Calculated ionisation energy, band gap and electron affinity of films with (11-20) faces that contain sulfur

Calculated values of the ionisation energy, band gap and electron affinity are given below for 9 films with (11-20) faces that contain sulfur. They were obtained with LDA, using VASP. Relaxation of the crystal structures had been carried out with r2SCAN before the present calculations were made.

```
crystal           crystal structure    film  ionisation energy (eV)  band gap (eV)  electron affinity (eV)
Mg4Se3S(11-20)                P-6m2   6.7 Å                     5.7            2.2                     3.6
Li2S(11-20)                P6_3/mmc   5.8 Å                     5.2            2.9                     2.3
HgGeS(11-20)                   P3m1  10.7 Å                     5.5            1.0                     4.5
Pb2TeS(11-20)                  R-3m   8.7 Å                     4.9            1.1                     3.8
KBiS2(11-20)                   R-3m  12.3 Å                     4.7            1.8                     2.9
Hg2TeS(11-20)                   R3m   4.4 Å                     5.5            1.2                     4.3
InCdSbS(11-20)                  R3m  11.0 Å                     5.2            0.7                     4.4
Zn2TeS(11-20)                   R3m   6.1 Å                     5.7            1.8                     4.0
CdPb4Te4S(11-20)                R3m   8.8 Å                     5.0            0.9                     4.1
```

The band gap and the electron affinity are broadly related in the opposite sense, a larger band gap usually going with a smaller electron affinity. Comparison of Mg4Se3S(11-20) with KBiS2(11-20) shows a departure from this pattern. The band gap of Mg4Se3S(11-20) is larger (2.2 eV compared with 1.8 eV), whereas its electron affinity is larger (3.6 eV compared with 2.9 eV). At one end of the range lies Li2S(11-20), with a band gap of 2.9 eV, and at the other end lies InCdSbS(11-20), with a band gap of 0.7 eV.